## Table of transverse speed of sound, shear modulus and longitudinal speed of sound: crystals of space group P4/mmm

PET-OMat-S calculations in UPET 0.3.1 gave the transverse speed of sound, shear modulus and longitudinal speed of sound listed here for 20 crystals of space group P4/mmm.

```
crystal	transverse speed of sound (km/s)	shear modulus (GPa)	longitudinal speed of sound (km/s)
Cu2PtW	1.57	36.62	4.073
MnCuTe2	1.68	19.74	3.406
Ni4CuAgSn2	1.75	29.11	4.344
Hf2AlCu	2.07	45.04	4.095
Mn4In5Ni	2.10	36.58	3.750
Zn2TeSe	2.16	29.99	4.045
MnPt	2.21	67.77	4.093
LaCoNiGe2	2.33	41.71	4.545
Ti3TaCu2	2.35	44.03	4.880
CoCu	2.40	51.53	5.185
TaW2Mo	2.45	97.30	4.888
Ca2SnPCl3	2.51	18.34	4.746
Ni2CN	2.93	61.02	6.763
CoRh	3.30	118.75	4.556
ScMnS2	3.32	43.11	6.094
NbCo6Mo	3.50	116.86	6.232
ZrHfN2	3.56	131.67	6.374
CaCuO2	3.68	63.57	6.683
BaSrZr2O6	3.98	89.10	6.904
Sr2VGaO6	4.05	89.01	7.021
```

Crystals with a higher longitudinal speed of sound mostly have a higher transverse speed of sound as well. CoCu goes against this: its longitudinal speed of sound is higher than that of CoRh (5.185 km/s against 4.556 km/s), yet its transverse speed of sound is lower (2.40 km/s against 3.30 km/s). Of all entries, Sr2VGaO6 has the highest longitudinal speed of sound, at 7.021 km/s, while MnCuTe2 has the lowest, at 3.406 km/s.

Some of these crystals exist only on paper, and calculations like these do not show which of them can be made.